### Calculated maximum zone-centre phonon frequency without LO shift, Young's modulus, bulk modulus and volume per atom of crystals of space group Cmmm

For 11 crystals of space group Cmmm, maximum zone-centre phonon frequency without LO shift, Young's modulus, bulk modulus and volume per atom were calculated with SevenNet-0 in SevenNet 0.13.0 and are tabulated below.

```
crystal    max. phonon at Γ, no LO shift (cm⁻¹)  Young's modulus (GPa)  bulk modulus (GPa)  volume per atom (Å³)
Mg3ZnSe4                                 292.43                  74.41               67.83                 20.62
MnFeF4                                   416.81                  59.63               79.96                 13.35
CoNiF4                                   428.55                  71.24               92.22                 11.76
BaSrPb2O6                                549.54                 128.75              100.57                 16.00
Ni3RuSi8                                 322.92                  42.81              138.47                 13.79
MgNb2O6                                  800.49                 185.39              160.96                 11.95
TaV2MoO8                                 672.71                 141.69              183.80                 11.33
YAlIn2N4                                 575.32                 208.34              188.53                 12.31
MnCo2Pt5                                 184.60                 137.19              212.31                 14.46
TaNb3O8                                  600.65                 176.94              217.72                 12.22
TaRuO4                                   680.03                 180.22              238.22                 11.46
```

Mg3ZnSe4 shows the largest volume per atom here (20.62 Å³), while TaV2MoO8 shows the smallest (11.33 Å³). Crystals whose volume per atom is larger tend to have a lower maximum zone-centre phonon frequency without LO shift. An exception: BaSrPb2O6 has the larger volume per atom (16.00 Å³ against 13.35 Å³ for MnFeF4) but a higher maximum zone-centre phonon frequency without LO shift (549.54 cm⁻¹ against 416.81 cm⁻¹). With almost equal volumes per atom of 11.76 Å³ and 11.95 Å³, CoNiF4 and MgNb2O6 still differ clearly in maximum zone-centre phonon frequency without LO shift: 428.55 cm⁻¹ against 800.49 cm⁻¹.